We used VASP with PBEsol to calculate the density and mean nearest-neighbour distance of 8 crystals that contain bismuth. The table shows the values. The mean atomic mass is not a calculated result. It follows from the formula.

| crystal | structure | mean atomic mass (u) | density (g/cm³) | mean nearest-neighbour distance (Å) |
|---|---|---|---|---|
| MgZnBiI | P3m1 | 106 | 4.981 | 2.74 |
| Bi4P4Te3S3 | P2/m | 103 | 6.909 | 2.56 |
| MgMnBi | half-Heusler | 96 | 7.001 | 2.81 |
| BiAsPI | P3m1 | 110 | 7.012 | 2.82 |
| Y5Pd2Bi | I4/mcm | 108 | 7.100 | 3.00 |
| SrBiO3 | C2/m | 69 | 7.363 | 2.22 |
| InBiS | P3m1 | 119 | 8.014 | 2.86 |
| GaIn3Bi3Sb | Pmm2 | 145 | 8.672 | 3.05 |

There is a tendency for the mean atomic mass to increase with the mean nearest-neighbour distance. Compare MgMnBi and MgZnBiI. The mean nearest-neighbour distance is 2.81 Å for MgMnBi and 2.74 Å for MgZnBiI. The mean atomic mass of MgMnBi, 96 u, is nevertheless lower than that of MgZnBiI, 106 u. The mean nearest-neighbour distance ranges from 2.22 Å for SrBiO3 to 3.05 Å for GaIn3Bi3Sb.